## Point defects in crystals that contain oxygen: maximum atomic spin moment and maximum gap near the Fermi level

For 7 point defects in crystals that contain oxygen, I give the maximum atomic spin moment and maximum gap near the Fermi level below. These are calculated values, obtained with PBE as implemented in FLEUR. The geometries come from an earlier relaxation with PBEsol.

\begin{tabular}{lrrrr}
\hline
crystal & crystal structure & defect & max. spin moment of an atom (μB) & max. gap near the Fermi level (eV) \\
\hline
Sn3PbO8 & Cmmm & Sn vacancy (site 1 of 2), cell of 23 atoms & 0.54 & 0.4 \\
Li2MnO2 & P-3m1 & 25\% N & 4.26 & 0.5 \\
GeSn3O8 & Immm & Sn vacancy (site 1 of 2), cell of 23 atoms & 0.49 & 1.1 \\
SiGeO4 & Pmn2\_1 & 12.5\% N & 0.55 & 1.5 \\
La2O3 & P-3m1 & P-doped, +1.5\% biaxial strain in the (0001) plane, cell of 30 atoms & 0.54 & 2.3 \\
LiAlO2 & R-3m & Pb-doped, −0.75\% biaxial strain in the (0001) plane, cell of 28 atoms & 0.25 & 3.1 \\
ZrO2 & P4\_2/nmc & 25\% Nb, −0.5\% biaxial strain in the (001) plane & 0.57 & 3.2 \\
\hline
\end{tabular}

I find the largest maximum atomic spin moment for Li2MnO2 with 25% N (4.26 μB) and the smallest for Pb-doped LiAlO2 (0.25 μB). Across this table, knowing the maximum atomic spin moment says little about the maximum gap near the Fermi level.